Computed lattice parameter a, elastic constant C11 and elastic constant C33 for crystals of space group I4/mmm that contain platinum

All lattice parameter a, elastic constant C11 and elastic constant C33 values for the 9 crystals of space group I4/mmm that contain platinum below were calculated in SevenNet 0.13.0 at the SevenNet-0 level.

| crystal | a (Å) | C11 (GPa) | C33 (GPa) |
|---|---|---|---|
| Pt2Ru3 | 2.73 | 422.5 | 294.34 |
| Pd2Pt3 | 2.80 | 307.0 | 225.80 |
| Co2NiPt | 3.64 | 233.6 | 263.19 |
| Fe2NiPt | 3.65 | 96.6 | 255.07 |
| Fe2CoPt | 3.66 | 176.9 | 260.95 |
| Co2PtSi6 | 3.82 | 165.0 | 169.80 |
| Ni2PdPt | 3.88 | 262.1 | 226.21 |
| MgPd2Pt5 | 3.96 | 219.8 | 211.45 |
| Al2NiPt | 4.10 | 202.5 | 170.22 |

The elastic constant C33 is highest for Pt2Ru3, at 294.34 GPa, and lowest for Co2PtSi6, at 169.80 GPa. The lattice parameter a and the elastic constant C33 tend to move in opposite directions: where the lattice parameter a is larger, the elastic constant C33 is mostly lower. Fe2CoPt and Pd2Pt3 go against this: Fe2CoPt has the larger lattice parameter a of the two (3.66 Å against 2.80 Å), yet its elastic constant C33 is higher (260.95 GPa against 225.80 GPa).